Overview of elastic constant C44, bulk modulus and density of states near the Fermi level in crystals of two elements

The table lists the elastic constant C44, bulk modulus and density of states near the Fermi level of 9 crystals of two elements, calculated with rVV10 in VASP.

```
crystal   structure  C44 (GPa)  bulk modulus (GPa)  DOS within 0.2 eV of the Fermi level (states/eV per atom)
La3In    Cu3Au type      22.83                  39                                                      1.430
VC        rock salt     182.01                 295                                                      0.598
ThN       rock salt      74.67                 173                                                      0.505
TaC       rock salt     166.43                 311                                                      0.328
NiSi2      fluorite      63.91                 134                                                      0.308
PtSe2     CdI2 type      26.37                  54                                                      0.233
ZrC       rock salt     148.65                 216                                                      0.155
TiC       rock salt     164.44                 247                                                      0.152
HfC       rock salt     166.80                 234                                                      0.141
```

Crystals with a higher elastic constant C44 tend to have a higher bulk modulus as well, though not without exception. VC is an exception to this: its elastic constant C44 is higher than that of TaC (182.01 GPa against 166.43 GPa), yet its bulk modulus is lower (295 GPa against 311 GPa). Replacing one element down its group gives no steady trend in the bulk modulus: TiC 247 GPa, ZrC 216 GPa, HfC 234 GPa. The bulk modulus ranges from 39 GPa for La3In to 311 GPa for TaC.